# Results for point defects in crystals that contain oxygen: distance to the site's neighbours and maximum gap near the Fermi level

We calculate distance to the site's neighbours and maximum gap near the Fermi level for 11 point defects in crystals that contain oxygen with PBE, running VASP, and list the results below.

| crystal | crystal structure | defect | mean distance to neighbours (Å) | max. gap near the Fermi level (eV) |
|---|---|---|---|---|
| WO3 | Im-3 | 12.5% Nb | 1.97 | 0.52 |
| Al2CuAgO4 | P-6m2 | H-doped, cell of 32 atoms | 2.02 | 0.72 |
| GaIn3O6 | R3 | Cd-doped, cell of 40 atoms | 2.27 | 0.86 |
| Ta3NbO10 | Pm | 5% N | 1.95 | 1.09 |
| MgZnO2 | P3m1 | 4.17% N | 1.99 | 1.10 |
| AlIn3O6 | R3 | Zr-doped, cell of 40 atoms | 2.11 | 1.50 |
| Mg5ZnO6 | P31m | 6.67% Ga | 1.92 | 2.61 |
| TiSi2GeN4O2 | P1 | 25% Cl | 2.32 | 3.02 |
| HfO2 | P4_2/nmc | 6.25% N, +1% biaxial strain in the (001) plane | 2.09 | 3.09 |
| ZrHfO4 | Pc | 6.25% F | 2.21 | 3.77 |
| ZrHfSi2O8 | I-4m2 | In-doped, cell of 48 atoms | 1.99 | 4.39 |

In-doped ZrHfSi2O8 has the largest maximum gap near the Fermi level in the table, at 4.39 eV, and WO3 with 12.5% Nb the smallest, at 0.52 eV. The distance to the site's neighbours does not follow the maximum gap near the Fermi level in any clear way here. We split the table: 3 crystals contain hafnium and average 3.75 eV for the maximum gap near the Fermi level, the remaining ones 1.43 eV.